Calculated outward shift of the neighbours and maximum shift of a host atom for magnesium vacancies

Here are outward shift of the neighbours and maximum shift of a host atom for 17 magnesium vacancies. Every value was calculated with MACE-MPA-0, using MACE 0.3.16.

| crystal | crystal structure | defect | mean outward shift of neighbours (Å) | max. shift of a host atom (Å) |
|---|---|---|---|---|
| MgZnO2 | R-3m | Mg vacancy, −1.6% biaxial strain in the (0001) plane, cell of 27 atoms | 0.2 | 0.175 |
| RbMgHBr2 | Pmmm | Mg vacancy, cell of 29 atoms | 0.0 | 2.532 |
| Mg4ZnHgSe2S4 | Cm | Mg vacancy (site 3 of 4), cell of 23 atoms | 0.3 | 0.867 |
| MgHgS2 | R3m | Mg vacancy, cell of 27 atoms | 0.0 | 0.207 |
| Mg3Al2N4 | C2/c | Mg vacancy (6-fold site), cell of 35 atoms | −0.3 | 2.209 |
| Mg3Zn4CdO8 | Pm | Mg vacancy (site 3 of 3), cell of 31 atoms | 0.2 | 0.481 |
| MgCu2 | cubic Laves | Mg vacancy, cell of 23 atoms | 0.0 | 0.253 |
| Mg6SbAs3 | Cm | Mg vacancy (site 6 of 6), cell of 29 atoms | 0.1 | 0.730 |
| Mg3Zn5Te8 | Pmm2 | Mg vacancy (site 2 of 2), cell of 31 atoms | −0.2 | 0.209 |
| Mg5ZnO6 | C2/m | Mg vacancy (site 3 of 3), cell of 23 atoms | 0.1 | 0.126 |
| YMgAg | P-62m | Mg vacancy (9-fold site), cell of 26 atoms | −0.2 | 0.824 |
| Mg4MnO5 | R-3m | Mg vacancy (site 1 of 2), cell of 39 atoms | 0.2 | 0.348 |
| Mg5CdO6 | C2/m | Mg vacancy (site 1 of 3), cell of 23 atoms | 0.1 | 0.153 |
| Mg4TeSe3 | Cm | Mg vacancy (site 1 of 4), cell of 31 atoms | −0.1 | 0.321 |
| Mg3ZnO4 | Cmmm | Mg vacancy (site 1 of 2), cell of 31 atoms | 0.1 | 0.138 |
| Mg4SnPbO8 | F-43m | Mg vacancy, cell of 27 atoms | 0.2 | 0.215 |
| MgZn4O5 | R-3m | Mg vacancy, cell of 39 atoms | 0.1 | 0.141 |

The Mg vacancy in RbMgHBr2 has the largest maximum shift of a host atom here (2.532 Å), and the Mg vacancy in Mg5ZnO6 the smallest (0.126 Å). There's no obvious connection between outward shift of the neighbours and maximum shift of a host atom in these numbers. The 8 crystals that contain oxygen have a mean maximum shift of a host atom of 0.222 Å, the others one of 0.906 Å.